For 9 crystals of space group Cmcm, we report the formation energy and Fermi velocity as obtained from calculations with PBEsol, run in SIESTA 5.4.2. The mean atomic mass is included for reference and comes from the formula, not from the calculations.

| crystal | formation energy (eV/atom) | mean Fermi velocity (×10⁵ m/s) | mean atomic mass (u) |
|---|---|---|---|
| ZrAg | −0.038 | 3.247 | 99.55 |
| LaAl | −0.313 | 2.279 | 82.95 |
| LiAg | −0.128 | 9.624 | 57.41 |
| NbSi | −0.649 | 5.063 | 60.50 |
| AlIn | 0.214 | 6.126 | 70.90 |
| HfSi | −0.917 | 5.418 | 103.29 |
| ZrSi | −1.045 | 5.030 | 59.65 |
| LaAu | −0.773 | 4.374 | 167.94 |
| TiSi | −0.857 | 3.382 | 37.98 |

In this table, the Fermi velocity and the formation energy show no clear relation to each other. The mean formation energy is −0.867 eV/atom among the 4 crystals that contain silicon and −0.208 eV/atom among the rest.